This table contains 9 films with (11-20) faces together with their minimum direct gap and electron affinity, each calculated with optB88-vdW as implemented in CP2K. Prior to these calculations, the crystal structures were relaxed with PBE.

```
crystal            crystal structure   film  minimum direct gap (eV)  electron affinity (eV)
NaYS2(11-20)                    R-3m  8.0 Å                    2.466                    2.82
Sc3InN4(11-20)                  R-3m  6.5 Å                    1.078                    3.36
Al3As2P(11-20)                  P3m1  4.0 Å                    2.281                    3.89
B2PN(11-20)                     P3m1  7.2 Å                    1.439                    3.99
Ge2SnTeSe2(11-20)               P3m1  4.2 Å                    1.234                    4.08
Cd2TeSe(11-20)                  P3m1  6.8 Å                    1.630                    4.13
Ge4SnC(11-20)                   P3m1  3.9 Å                    0.561                    4.39
HfAlN2F(11-20)                 P-6m2  6.6 Å                    0.162                    4.47
Cu3AuSO(11-20)                   R3m  6.6 Å                    1.026                    4.50
```

The minimum direct gap ranges from 0.162 eV for HfAlN2F(11-20) to 2.466 eV for NaYS2(11-20). In general, the electron affinity is smaller where the minimum direct gap is larger. Cd2TeSe(11-20) and Sc3InN4(11-20) do not follow this trend. Cd2TeSe(11-20) has the larger minimum direct gap (1.630 eV against 1.078 eV), but its electron affinity is larger (4.13 eV against 3.36 eV). The 3 crystals that contain nitrogen have a mean minimum direct gap of 0.893 eV, compared with 1.533 eV for the others.